## A comparison of mean nearest-neighbour distance, formation energy, density of states near the Fermi level and Fermi velocity across crystals of space group P-6m2

The table below lists the mean nearest-neighbour distance, formation energy, density of states near the Fermi level and Fermi velocity of 10 crystals of space group P-6m2, all calculated with r2SCAN+D3(BJ)-ATM in the unnamed code.

```
crystal,mean nearest-neighbour distance (Å),formation energy (eV/atom),DOS within 0.2 eV of the Fermi level (states/eV per atom),mean Fermi velocity (×10⁵ m/s)
Cu2AgSn,2.53,0.23,0.395,9.88
AlCu2Ag,2.44,0.25,0.346,9.54
Ta2SeS,2.52,-0.63,0.608,5.60
ZnSiN2,1.80,0.32,0.259,5.31
Nb2SeS,2.54,-0.93,0.693,4.83
TaNbN2,2.20,-1.33,0.165,4.35
ZnGeN2,1.86,0.65,0.343,3.52
V2SeS,2.40,-0.85,0.869,3.01
ZnSnN2,1.98,0.71,0.233,2.99
Ti2SeS,2.50,-1.47,0.580,2.40
```

Nb2SeS comes out with the largest mean nearest-neighbour distance in the table, 2.54 Å, whilst ZnSiN2 has the smallest mean nearest-neighbour distance, 1.80 Å. In most cases a larger mean nearest-neighbour distance goes with a higher density of states near the Fermi level.

One exception concerns Cu2AgSn and V2SeS. The mean nearest-neighbour distance is larger for Cu2AgSn (2.53 Å) than for V2SeS (2.40 Å), while the density of states near the Fermi level of Cu2AgSn, at 0.395 states/eV per atom, is lower than that of V2SeS, at 0.869 states/eV per atom. For ZnSiN2 1.80 Å, ZnGeN2 1.86 Å, ZnSnN2 1.98 Å, where one element moves down a group, each step gives a higher value of the mean nearest-neighbour distance.